Calculated work function and density of states near the Fermi level are given below for 9 films with (010) faces that contain germanium. All values were obtained with PBEsol using SIESTA. The geometries come from an earlier relaxation with PBE.

| crystal | crystal structure | film | work function (eV) | DOS within 0.2 eV of the Fermi level (states/eV per atom) |
|---|---|---|---|---|
| MoGe2(010) | Pnma | 5.2 Å | 4.516 | 0.518 |
| NiPtSiGe(010) | Pmc2_1 | 12.0 Å | 4.600 | 0.487 |
| NiGe(010) | Pmmn | 10.1 Å | 4.466 | 0.412 |
| Pt4SiGe(010) | C2/m | 8.0 Å | 4.992 | 0.517 |
| PdPtSiGe(010) | P2_1/m | 7.2 Å | 4.629 | 0.357 |
| Ni2SiGe(010) | P2_1/m | 6.8 Å | 4.493 | 0.442 |
| Si6GeC(010) | Cm | 5.6 Å | 4.769 | 0.252 |
| NiPdGe2(010) | P2_1/m | 7.1 Å | 4.460 | 0.480 |
| NiPtGe2(010) | – | 11 Å, Ge at the surface | 4.598 | 0.372 |

The highest density of states near the Fermi level here belongs to MoGe2(010) (0.518 states/eV per atom), and the lowest to Si6GeC(010) (0.252 states/eV per atom). Within this set, the density of states near the Fermi level and the work function vary largely independently of each other.